**Table of crystals of the CsCl type with their density of states near the Fermi level and lattice parameter a**

The table lists the density of states near the Fermi level and lattice parameter a of 10 crystals of the CsCl type, calculated with r2SCAN+rVV10 in VASP. The formula alone fixes the mean atomic mass, so this column does not depend on the calculations.

| crystal | DOS within 0.2 eV of the Fermi level (states/eV per atom) | a (Å) | mean atomic mass (u) |
|---|---|---|---|
| NbPt | 1.44 | 3.23 | 143.99 |
| TiRh | 1.39 | 3.09 | 75.39 |
| AgMo | 1.26 | 3.19 | 101.91 |
| AgW | 1.17 | 3.19 | 145.86 |
| LaZn | 0.99 | 3.73 | 102.14 |
| YTl | 0.64 | 3.77 | 146.64 |
| PbTe | 0.54 | 3.95 | 167.40 |
| MgPd | 0.41 | 3.14 | 65.36 |
| AlPt | 0.31 | 3.06 | 111.03 |
| LiAg | 0.27 | 3.13 | 57.41 |

The smallest lattice parameter a belongs to AlPt (3.06 Å), the largest lattice parameter a to PbTe (3.95 Å). As a rule, the lattice parameter a is larger where the mean atomic mass is higher. Compare AlPt with MgPd: the mean atomic mass is 111.03 u for AlPt and 65.36 u for MgPd, while the lattice parameter a is 3.06 Å and 3.14 Å. So the crystal with the higher mean atomic mass here has the smaller lattice parameter a. The comparison of AgW with LaZn shows the same kind of departure. With 145.86 u against 102.14 u, AgW has the higher mean atomic mass, but its lattice parameter a of 3.19 Å is smaller than that of LaZn, which is 3.73 Å.